For 11 crystals of space group P-4m2 that contain lead, the table gives the density of states near the Fermi level, mean nearest-neighbour distance and formation energy as calculated with PBEsol in GPAW. The column of mean atomic mass is derived from the formula rather than calculated.

| crystal | DOS within 0.2 eV of the Fermi level (states/eV per atom) | mean atomic mass (u) | mean nearest-neighbour distance (Å) | formation energy (eV/atom) |
|---|---|---|---|---|
| Ca2Sn3Pb3 | 0.370 | 132 | 3.36 | -0.4079 |
| Ca2Ge3Pb3 | 0.358 | 115 | 3.20 | -0.2701 |
| CdPbP2 | 0.097 | 95 | 2.56 | 0.1070 |
| SiGe2Pb | 0.088 | 95 | 2.51 | 0.2122 |
| Ge3Pb | 0.115 | 106 | 2.56 | 0.1771 |
| Ca2Si3Pb3 | 0.370 | 98 | 3.13 | -0.0743 |
| PbC3 | 0.367 | 61 | 1.85 | 1.6094 |
| GePb4C3 | 0.181 | 117 | 2.36 | 1.2302 |
| RbInPbP2 | 0.328 | 94 | 2.90 | -0.0524 |
| Ca2Ga3Pb3 | 0.418 | 114 | 3.19 | -0.3085 |
| Pb2NCl | 0.475 | 116 | 2.49 | 0.0628 |

No crystal in the table exceeds the mean nearest-neighbour distance of Ca2Sn3Pb3 (3.36 Å), and none falls below that of PbC3 (1.85 Å). On the whole, the formation energy falls as the mean nearest-neighbour distance rises, though not in every case. The tendency does not hold for Ge3Pb and Pb2NCl: the mean nearest-neighbour distance of Ge3Pb is larger (2.56 Å against 2.49 Å), but its formation energy, 0.1771 eV/atom, is higher than that of Pb2NCl, 0.0628 eV/atom. The mean nearest-neighbour distance increases at each step of the series Ca2Si3Pb3 3.13 Å, Ca2Ge3Pb3 3.20 Å, Ca2Sn3Pb3 3.36 Å, where a single element moves down its group.